We take 9 point defects in crystals that contain silicon and compare their outward shift of the neighbours and maximum shift of a host atom, calculated with LDA using VASP.

\begin{tabular}{lrrrr}
\hline
crystal & crystal structure & defect & mean outward shift of neighbours (Å) & max. shift of a host atom (Å) \\
\hline
Si3N4 & P31c & Si vacancy (site 1 of 2), cell of 27 atoms & 0.5 & 1.070 \\
Si2GeSn & Pmm2 & Sn-on-Si antisite (next to 2 Si and 2 Sn), +2\% biaxial strain in the (001) plane, cell of 32 atoms & 0.2 & 0.164 \\
Si5GeN8 & I-4 & Ge-on-Si antisite (site 2 of 2), cell of 28 atoms & 0.1 & 0.087 \\
Si3Ge4Sn & P-43m & Si-on-Ge antisite, cell of 32 atoms & 0.0 & 0.038 \\
SiGe & Pmma & Si-on-Ge antisite, cell of 32 atoms & 0.0 & 0.040 \\
Mo3Si & Pm-3n & Mo vacancy, cell of 31 atoms & 0.0 & 0.139 \\
RuSi & P2\_13 & Ru vacancy, cell of 31 atoms & -0.1 & 0.162 \\
Mg2PtSi & P6\_3/mmc & Mg vacancy, cell of 31 atoms & -0.2 & 0.559 \\
Si4Ge3Sn & Pmm2 & Ge vacancy (next to 2 Ge and 2 Sn), cell of 31 atoms & -0.5 & 0.594 \\
\hline
\end{tabular}

In this table, outward shift of the neighbours and maximum shift of a host atom show no clear relation. Looking at maximum shift of a host atom, the range runs from 0.038 Å for the Si-on-Ge antisite in Si3Ge4Sn up to 1.070 Å for the Si vacancy in Si3N4.